Tabulated are calculated band gaps (PBEsol0, PySCF 2.15.1) for 17 crystals with the zinc-blende structure. Geometries come from an earlier relaxation with PBE. Mean atomic masses derive from the chemical formulas, not from the calculations.

| crystal | band gap (eV) | mean atomic mass (u) |
|---|---|---|
| SiC | 3.033 | 20.05 |
| AlN | 5.168 | 20.49 |
| GaN | 3.271 | 41.87 |
| GeC | 3.220 | 42.32 |
| GaP | 2.906 | 50.35 |
| AlAs | 2.714 | 50.95 |
| TiGe | 1.220 | 60.25 |
| InN | 0.852 | 64.41 |
| RuSi | 1.330 | 64.58 |
| ZnSe | 2.519 | 72.18 |
| CdS | 2.474 | 72.23 |
| InP | 1.707 | 72.90 |
| SiSn | 1.649 | 73.40 |
| AlSb | 2.291 | 74.37 |
| GaSb | 0.844 | 95.74 |
| CdTe | 1.780 | 120.00 |
| HgTe | 0.499 | 164.09 |

Crystals with a higher mean atomic mass mostly have a smaller band gap. Counter to this, the band gap of AlSb (2.291 eV) is larger than that of InN (0.852 eV), although AlSb has the higher mean atomic mass (74.37 u against 64.41 u). The band gap ranges from 0.499 eV for HgTe to 5.168 eV for AlN.